The defect formation energy and maximum shift of a host atom of 13 point defects in crystals that contain silicon were computed at the SevenNet-l3i5 level with SevenNet 0.13.0. The table below gives the results.

```
crystal    crystal structure                                                                                 defect  defect formation energy (eV)  max. shift of a host atom (Å)
HfTiSi2O8               Cmmm                                                       F interstitial, cell of 25 atoms                         0.492                           1.25
ZnSiO3                  C2/m                                                           Si vacancy, cell of 29 atoms                        12.768                           0.98
ZnSiSbAs                 R3m                                                           As vacancy, cell of 27 atoms                         1.872                           0.35
Si4SnC5                   Cm                                             Si vacancy (site 1 of 4), cell of 29 atoms                         7.039                           0.31
PtSi4                 P4/nbm                                                    Si-on-Pt antisite, cell of 40 atoms                         2.133                           0.26
ZnSiN2                  P3m1  N vacancy (next to 1 Si), −0.75% biaxial strain in the (0001) plane, cell of 35 atoms                         1.061                           0.26
Sc2Si2O7                C2/m                                              O vacancy (site 3 of 3), cell of 32 atoms                         6.474                           0.25
NiPdSi2               Pmn2_1                                             Si vacancy (site 1 of 2), cell of 31 atoms                         0.945                           0.22
SiC                     P3m1                                       C-on-Si antisite (site 1 of 5), cell of 40 atoms                         4.819                           0.19
SiO2                    C2/c                                              O vacancy (site 3 of 5), cell of 23 atoms                         6.500                           0.17
Co3NiSi8               Pm-3m                                                    Si-on-Co antisite, cell of 24 atoms                         2.752                           0.12
SiGe2Sn                  R3m                                                       F interstitial, cell of 33 atoms                        −2.078                           0.12
CaMgSi                  Pnma                                                    Mg-on-Ca antisite, cell of 24 atoms                         1.093                           0.08
```

No clear relation between the defect formation energy and the maximum shift of a host atom appeared in this table. The 4 crystals that contain oxygen had a mean maximum shift of a host atom of 0.66 Å. The others had a mean of 0.21 Å.

Only neutral defects were considered, and the pure elements served as the reservoirs for exchanged atoms.